Using VASP with rMS-RPBEl, we calculated the density and lattice parameter a of 14 crystals of space group I4/mmm. The table summarizes the values. The mean atomic mass column follows from the chemical formula and does not depend on the calculations.

```
crystal	density (g/cm³)	a (Å)	mean atomic mass (u)
Pt3W	21.3	3.874	192.27
Pt3Mo	18.9	3.862	170.30
Pt2Si	15.1	3.930	139.41
PtRh3	15.0	3.823	125.95
Ag3Pt	13.0	4.074	129.67
WSi2	9.9	3.210	80.00
FeN	6.9	2.839	34.93
MoSi2	6.3	3.202	50.71
Ba2SiO4	6.0	3.918	52.39
FeO	5.8	2.980	35.92
NbSi2	5.6	3.268	49.69
Sr2SiO4	5.1	3.757	38.19
TiSi2	4.0	3.184	34.68
Ca2SiO4	3.7	3.618	24.61
```

At the upper end of the lattice parameter a values is Ag3Pt, with 4.074 Å. At the lower end is FeN, with 2.839 Å. The lattice parameter a and the mean atomic mass mostly move in the same direction. A crystal with a larger lattice parameter a usually also has a higher mean atomic mass. One exception: Ag3Pt has a larger lattice parameter a than Pt3W (4.074 Å against 3.874 Å), while the mean atomic mass of Ag3Pt is lower (129.67 u against 192.27 u). The lattice parameter a of Pt3W (3.874 Å) is close to that of Ba2SiO4 (3.918 Å), but the mean atomic mass is clearly different, at 192.27 u against 52.39 u.